Defect formation energy and gap between filled and empty levels for point defects in crystals that contain cadmium

This memo covers 8 point defects in crystals that contain cadmium. Their defect formation energy and gap between filled and empty levels were calculated with SIESTA 5.4.2 using LDA, and the results are tabulated below.

| crystal | crystal structure | defect | defect formation energy (eV) | gap between filled and empty levels (eV) |
|---|---|---|---|---|
| MgZnCd4Se6 | Pm | Se vacancy (site 2 of 6), cell of 23 atoms | 2.7 | 1.43 |
| Cd2SeS | Pmn2_1 | S-on-Se antisite, cell of 32 atoms | -0.3 | 0.89 |
| Cd2HgTe3 | I-4m2 | Cd interstitial, cell of 31 atoms | 0.9 | 0.54 |
| Cd2AsPSe6 | – | Se-on-Cd antisite (site 2 of 2), sheet, cell of 30 atoms | 2.6 | 0.47 |
| Zn3CdHg2Te6 | P3m1 | Cd-on-Hg antisite (site 2 of 2), cell of 36 atoms | -0.3 | 0.25 |
| MgZn2CdO4 | P3m1 | H interstitial, cell of 33 atoms | -0.2 | 0.00 |
| MgZnCdTe3 | P3m1 | Cd vacancy, cell of 23 atoms | 2.3 | 0.00 |
| Zn5CdTe3S3 | P3m1 | Te-on-S antisite (site 3 of 3), cell of 36 atoms | 1.0 | 0.00 |

For this set of crystals, knowing the gap between filled and empty levels gives little guide to the defect formation energy. The 3 crystals that contain selenium have a mean gap between filled and empty levels of 0.93 eV, against 0.16 eV for the remainder. Energies are for neutral defects, referenced to the pure elements as the source and sink of atoms.